### Table of substitution energy and maximum gap near the Fermi level for vanadium-doped crystals

The table lists the substitution energy and maximum gap near the Fermi level of 10 vanadium-doped crystals. All values were calculated with r2SCAN in VASP 6.6.1.

```
crystal	crystal structure	defect	substitution energy (eV)	max. gap near the Fermi level (eV)
ZnSnP2	I-42d	V-doped, cell of 32 atoms	0.310	0.288
ZnAg2GeTe4	I-4	V-doped, cell of 32 atoms	-0.249	0.443
Cd2GeSn2O8	C2/m	V-doped, cell of 26 atoms	-2.843	0.863
GaP	zinc blende	V-doped, cell of 54 atoms	0.643	1.130
GeSnO4	Cmmm	V-doped, cell of 24 atoms	-2.609	1.226
Ti2Si3C5	P3m1	V-doped, cell of 30 atoms	0.934	1.258
GaN	zinc blende	V-doped, cell of 32 atoms	0.022	1.803
Ba2ZnWO6	Fm-3m	V-doped, cell of 40 atoms	2.193	2.354
Mg3WN4	Pmn2_1	V-doped, cell of 32 atoms	1.432	3.189
BaWO4	I4_1/a	V-doped, cell of 24 atoms	1.813	3.804
```

At the two ends of the range of maximum gap near the Fermi level stood V-doped BaWO4 with 3.804 eV and V-doped ZnSnP2 with 0.288 eV. In most pairs of crystals, the one with the higher substitution energy also had the larger maximum gap near the Fermi level. An example that did not follow was V-doped ZnSnP2 against V-doped GeSnO4. The substitution energy was 0.310 eV for V-doped ZnSnP2 and −2.609 eV for V-doped GeSnO4, yet the maximum gap near the Fermi level of V-doped ZnSnP2 (0.288 eV) was smaller than that of V-doped GeSnO4 (1.226 eV). The energies listed are for neutral defects, taking the pure elements as the source and sink of exchanged atoms.